Data brief on point defects in crystals that contain sulfur: defect formation energy and maximum gap near the Fermi level

For 9 point defects in crystals that contain sulfur, I give the defect formation energy and maximum gap near the Fermi level below. These are calculated values, obtained with rev-vdW-DF2 as implemented in VASP 6.6.1.

| crystal | crystal structure | defect | defect formation energy (eV) | max. gap near the Fermi level (eV) |
|---|---|---|---|---|
| PtSnSe2S2 | P3m1 | Pt-on-Sn antisite, cell of 24 atoms | −0.451 | 0.57 |
| TaReMo2S8 | Pmm2 | Ta-on-Mo antisite (site 2 of 2), cell of 24 atoms | −0.437 | 0.39 |
| ZnIn2S4 | R3m | Zn-on-In antisite (4-fold site), cell of 28 atoms | −0.083 | 0.87 |
| WMoTe2S2 | P-6m2 | H interstitial, cell of 25 atoms | 0.203 | 0.37 |
| PtSnS4 | P3m1 | Sn interstitial, cell of 25 atoms | 0.883 | 0.23 |
| MnPS3 | C2/m | S-on-P antisite, cell of 30 atoms | 1.964 | 0.29 |
| ZnCdHgS3 | C2 | S vacancy (site 4 of 4), cell of 23 atoms | 2.440 | 0.84 |
| Ga4SeS3 | P3m1 | Ga-on-Se antisite, −0.8% biaxial strain in the (0001) plane, cell of 32 atoms | 2.729 | 0.34 |
| WSeS | P6_3mc | Se vacancy, cell of 23 atoms | 2.856 | 0.40 |

There is no evident trend connecting the maximum gap near the Fermi level with the defect formation energy in these data. Neutral defects only. The energies assume atoms are exchanged with the pure elements.